The table below collects the calculated mean nearest-neighbour distances of 7 crystals that contain platinum, obtained with PBE in GPAW. Unlike the other columns, the mean atomic mass comes from the formula, not from the calculations.

| crystal | structure | mean atomic mass (u) | mean nearest-neighbour distance (Å) |
|---|---|---|---|
| ZnPt3 | Cu3Au type | 162.66 | 2.78 |
| PdPt | I4_1/amd | 150.75 | 2.79 |
| PtWSi | Cmcm | 135.67 | 2.58 |
| Pt4SiGe3 | Pm | 128.29 | 2.45 |
| TiCu2Pt | F-43m | 92.51 | 2.64 |
| CoPd2PtSi4 | Pm | 72.40 | 2.38 |
| Al2Cu5Pt | R-3m | 70.85 | 2.51 |

- Broadly, the mean atomic mass and the mean nearest-neighbour distance move in the same direction: the higher the one, the larger the other, with some exceptions.
- One exception is ZnPt3: its mean atomic mass is higher than that of PdPt (162.66 u against 150.75 u), yet its mean nearest-neighbour distance, 2.78 Å, is smaller than that of PdPt, 2.79 Å.
- Of the crystals listed, PdPt has the largest mean nearest-neighbour distance, 2.79 Å, and CoPd2PtSi4 the smallest, 2.38 Å.